### Point defects in crystals that contain tin: maximum gap near the Fermi level and outward shift of the neighbours

Calculations with PBEsol in VASP gave the maximum gap near the Fermi level and outward shift of the neighbours of the 7 point defects in crystals that contain tin listed here.

```
crystal     crystal structure                                                     defect  max. gap near the Fermi level (eV)  mean outward shift of neighbours (Å)
SnC                  wurtzite                                C vacancy, cell of 35 atoms                                0.38                                  -0.1
Si2GeSn3N8               Imm2  N vacancy (next to 1 Ge, 1 Si and 2 Sn), cell of 27 atoms                                0.43                                   0.0
Si2GeSnC4                  Pm                        Ge-on-Sn antisite, cell of 32 atoms                                1.04                                  -0.1
SiGe4SnN8                C2/m          Sn-on-Ge antisite (4-fold site), cell of 28 atoms                                1.56                                   0.1
ZnSnO3                    R32                  O vacancy (site 1 of 2), cell of 39 atoms                                1.59                                   0.0
Mg4Si3SnN8                P-4                 Mg vacancy (site 3 of 3), cell of 31 atoms                                1.99                                   0.1
SnSiO4                P-42_1m                               Si vacancy, cell of 23 atoms                                2.10                                   0.1
```

Crystals with a larger maximum gap near the Fermi level mostly had a larger outward shift of the neighbours as well. The Ge-on-Sn antisite in Si2GeSnC4 was an exception when compared with the N vacancy in Si2GeSn3N8. Its maximum gap near the Fermi level was larger, 1.04 eV against 0.43 eV, and yet its outward shift of the neighbours was smaller, -0.1 Å against 0.0 Å. The largest maximum gap near the Fermi level was found for the Si vacancy in SnSiO4, at 2.10 eV. The smallest maximum gap near the Fermi level belonged to the C vacancy in SnC, at 0.38 eV.